Each of the 9 point defects in crystals that contain titanium in the table has its defect formation energy and outward shift of the neighbours from a calculation with LDA, run in VASP.

| crystal | crystal structure | defect | defect formation energy (eV) | mean outward shift of neighbours (Å) |
|---|---|---|---|---|
| HfTi2WSi8 | Pm | Si vacancy (site 3 of 8), cell of 23 atoms | 0.51 | -0.041 |
| HfTiW2Si4 | Pmm2 | Ti-on-Hf antisite, cell of 32 atoms | -0.22 | -0.038 |
| TiNb2Al9 | C2/m | Ti-on-Nb antisite, cell of 24 atoms | 0.05 | -0.013 |
| Ti3NbAl2C2 | P3m1 | Al vacancy (next to 6 Al, 3 Nb and 3 Ti), cell of 31 atoms | 3.39 | -0.003 |
| Ti4CN | Cmmm | C vacancy, cell of 23 atoms | 2.70 | 0.002 |
| ZrTiN | Pmn2_1 | Zr vacancy, cell of 23 atoms | 3.89 | 0.050 |
| Ti3NbC4 | R-3m | C vacancy (next to 3 Nb and 3 Ti), cell of 31 atoms | 0.82 | 0.063 |
| Ti2CN | R-3m | Ti vacancy, +1.5% biaxial strain in the (0001) plane, cell of 27 atoms | 6.46 | 0.083 |
| PbTiO3 | P4mm | O vacancy (next to 2 Ti), cell of 29 atoms | 5.37 | 0.117 |

The highest defect formation energy belongs to the Ti vacancy in Ti2CN (6.46 eV), the lowest defect formation energy to the Ti-on-Hf antisite in HfTiW2Si4 (-0.22 eV). The defect formation energy and the outward shift of the neighbours tend to rise together: a higher defect formation energy usually comes with a larger outward shift of the neighbours. The tendency does not hold for the Al vacancy in Ti3NbAl2C2 and the C vacancy in Ti3NbC4. The defect formation energy of the Al vacancy in Ti3NbAl2C2 is higher (3.39 eV against 0.82 eV), but its outward shift of the neighbours is smaller (-0.003 Å against 0.063 Å). Neutral defects only. The reference for exchanged atoms is the pure elements.